In a series of Quantum ESPRESSO 7.5 calculations with PBEsol, the minimum direct gaps were determined for 9 crystals that contain gallium, and the table summarizes the outcome. No calculation was needed for the mean atomic mass, which is obtained directly from the chemical formula.

```
crystal	mean atomic mass (u)	minimum direct gap (eV)
Ga2PN (Pmc2_1)	46	0.2
Sc5Ga2N7 (C2/m)	33	1.2
Al3GaSb4 (Cc)	80	0.7
Al4Ga2AsP5 (Cm)	40	1.5
Ga3InCu4O8 (P-3m1)	44	1.1
Ga2In2AsP3 (Pm)	67	0.2
Ga7SbAs6 (I-4m2)	76	0.2
Al3Ga5N8 (P1)	34	2.7
Al3Ga3As4P2 (P3m1)	54	1.0
```

Averaged over the 4 crystals that contain aluminium, the minimum direct gap comes to 1.5 eV, compared with 0.6 eV for the others. A general tendency emerges from the data, in that a lower mean atomic mass is usually found in crystals with a larger minimum direct gap. An exception to the trend appears when Al3GaSb4 is compared with Ga2PN. The minimum direct gap of Al3GaSb4, 0.7 eV, is larger than that of Ga2PN, 0.2 eV, and still its mean atomic mass is higher, 80 u against 46 u.

Whether every one of these crystals can be made is not something these calculations reveal, and some of them exist only on paper.